**Computed transverse speed of sound and elastic constant C44 of crystals that contain tantalum**

This page collects 11 crystals that contain tantalum together with their transverse speed of sound and elastic constant C44, which we calculated with PBEsol using the unnamed plane-wave code.

| crystal | structure | transverse speed of sound (km/s) | C44 (GPa) |
|---|---|---|---|
| ScTaMnCo | P4mm | 2.776 | 58.44 |
| TaCo6W | P-6m2 | 3.363 | 131.81 |
| Ta2NbC3 | I4/mmm | 4.382 | 186.25 |
| TiTaSi2C4 | P3m1 | 3.663 | 41.66 |
| TaMo2CN2 | P3m1 | 4.422 | 194.84 |
| ZrTaCN | P4/mmm | 4.228 | 164.01 |
| Ta2Al3Cu | R-3m | 3.674 | 127.54 |
| TaMo2N3 | P-62m | 4.140 | 137.86 |
| NaTaO3 | R3c | 3.097 | 45.36 |
| TaW2Mo | P4/mmm | 2.757 | 114.24 |
| TaNbC | P-3m1 | 3.164 | 89.22 |

There is a general tendency for the transverse speed of sound to be higher in crystals whose elastic constant C44 is higher, with some exceptions. The tendency does not hold for TaW2Mo and TiTaSi2C4. Although the elastic constant C44 of TaW2Mo is higher (114.24 GPa against 41.66 GPa), its transverse speed of sound is lower than that of TiTaSi2C4 (2.757 km/s against 3.663 km/s). The elastic constant C44 ranges from 41.66 GPa for TiTaSi2C4 up to 194.84 GPa for TaMo2CN2.